The table lists density of states near the Fermi level and outward shift of the neighbours for 10 point defects in crystals that contain nitrogen. All values were calculated with PBE in the unnamed plane-wave code.

| crystal | crystal structure | defect | DOS within 0.4 eV of the Fermi level (states/eV per atom) | mean outward shift of neighbours (Å) |
|---|---|---|---|---|
| TaW2Mo2N5 | P-6m2 | Mo vacancy, cell of 39 atoms | 0.4 | 0.03 |
| Zr7HfN8 | C2/m | Zr vacancy (site 3 of 4), cell of 31 atoms | 0.3 | 0.09 |
| W3Mo5N8 | Cm | N vacancy (site 3 of 6), cell of 31 atoms | 0.4 | 0.03 |
| Hf5N5O2 | C2/m | N vacancy (site 3 of 3), cell of 35 atoms | 0.1 | 0.07 |
| ZrHf5N6 | P-62m | N vacancy, cell of 35 atoms | 0.3 | 0.03 |
| Ta6C2N | P312 | Ta vacancy, cell of 26 atoms | 0.4 | -0.01 |
| Hf4CN3 | Cmmm | Hf vacancy (next to 2 C and 4 N), cell of 31 atoms | 0.2 | 0.08 |
| ZrTi7N4 | Amm2 | N vacancy (site 2 of 3), cell of 23 atoms | 0.7 | 0.03 |
| Ti5SnN6 | C2/m | N vacancy (next to 2 Sn and 4 Ti), cell of 23 atoms | 0.5 | -0.03 |
| Al3AsN2 | Imm2 | As-on-Al antisite (4-fold site), cell of 30 atoms | 0.1 | 0.31 |

The largest outward shift of the neighbours is that of the As-on-Al antisite in Al3AsN2, at 0.31 Å. The smallest outward shift of the neighbours is that of the N vacancy in Ti5SnN6, at -0.03 Å. The density of states near the Fermi level mostly runs against the outward shift of the neighbours. A larger outward shift of the neighbours tends to mean a lower density of states near the Fermi level. An example that breaks the trend is the N vacancy in ZrTi7N4, whose outward shift of the neighbours of 0.03 Å is larger than the -0.01 Å of the Ta vacancy in Ta6C2N, but whose density of states near the Fermi level of 0.7 states/eV per atom is higher than the 0.4 states/eV per atom of the Ta vacancy in Ta6C2N.